# Maximum zone-centre phonon frequency without LO shift, elastic constant C44 and elastic constant C13 of crystals that contain indium, calculated

This memo covers 15 crystals that contain indium. For each, maximum zone-centre phonon frequency without LO shift, elastic constant C44 and elastic constant C13 were calculated with PET-OMAD-S, using UPET 0.3.1.

```
crystal       structure  max. phonon at Γ, no LO shift (cm⁻¹)  C44 (GPa)  C13 (GPa)
InCuSn             P4mm                                124.28        3.6       52.4
CsIn4Se3         P4/mmm                                124.30        0.6        9.0
InTlTe2          I4/mcm                                182.49       13.5       15.6
GaInSb2           P-4m2                                198.89       29.9       33.0
Zr2Al3In3         P-4m2                                258.57       48.4       75.8
In3Sb2P            P3m1                                291.32       18.3       28.1
In2AsP             P3m1                                297.00       23.6       34.0
Al3Ga2In2Sb7      I-4m2                                317.98       31.5       35.5
CsInS2            I-42d                                340.12        8.6       17.0
AlGa2InAs4        P-4m2                                359.08       41.8       47.8
Lu3InN4          I4/mmm                                492.91      144.2       60.8
InBAs2              R3m                                604.11       35.0       52.1
Sc2GaIn2N5         R-3m                                619.35       77.7       94.8
Ga4In3N7            R3m                                681.14       57.5       86.0
Y2AlInN4           P3m1                                737.33       25.2      100.2
```

Sorting by maximum zone-centre phonon frequency without LO shift roughly sorts by elastic constant C13 too. A higher maximum zone-centre phonon frequency without LO shift mostly means a higher elastic constant C13. The trend fails for CsInS2 and InCuSn. Of the two, CsInS2 has the higher maximum zone-centre phonon frequency without LO shift, at 340.12 cm⁻¹ against 124.28 cm⁻¹. Yet its elastic constant C13 of 17.0 GPa is lower than the 52.4 GPa of InCuSn. The same kind of exception occurs for AlGa2InAs4 and Zr2Al3In3. AlGa2InAs4 has the higher maximum zone-centre phonon frequency without LO shift, 359.08 cm⁻¹ compared with 258.57 cm⁻¹. Its elastic constant C13, however, is lower, 47.8 GPa compared with 75.8 GPa.